### Formation energy, density and mean nearest-neighbour distance, calculated for crystals that contain indium

We calculated formation energy, density and mean nearest-neighbour distance for 12 crystals that contain indium with PBEsol, running VASP 6.6.1. The values follow. The mean atomic mass column follows directly from each formula.

```
crystal       structure  formation energy (eV/atom)  density (g/cm³)  mean atomic mass (u)  mean nearest-neighbour distance (Å)
InAsO4             Cmmm                       −1.37            6.298                  42.3                                1.889
In2CO3         P6_3/mcm                       −1.01            5.166                  48.3                                1.797
GaIn3O6              Pm                       −1.70            6.787                  51.0                                2.032
Al2GaInSe2S4         Pm                       −0.73            3.646                  52.5                                2.335
LiIn4F5            R-3m                       −1.75            6.188                  56.1                                2.480
InNi3CuAg         P-6m2                        0.14            9.654                  77.1                                2.483
Ga5InSbAs5         P3m1                       −0.24            5.403                  80.0                                2.473
InAuS2             P3m1                       −0.23            6.433                  94.0                                2.455
AlIn7Sb2As6          Pm                       −0.16            5.442                  95.2                                2.615
In2Cu         CdI2 type                        0.10            8.088                  97.7                                2.691
La6In2CN          Fm-3m                       −0.63            6.731                 108.9                                2.767
InSb          CsCl type                        0.09            7.559                 118.3                                3.232
```

At the ends of the mean nearest-neighbour distance range stand In2CO3, with 1.797 Å, and InSb, with 3.232 Å. As a rule, though not in every case, the crystals with a higher mean atomic mass also have a larger mean nearest-neighbour distance. The tendency fails for InAuS2 and LiIn4F5: mean atomic mass 94.0 u against 56.1 u, mean nearest-neighbour distance 2.455 Å against 2.480 Å. The crystal with the higher mean atomic mass, InAuS2, has the smaller mean nearest-neighbour distance.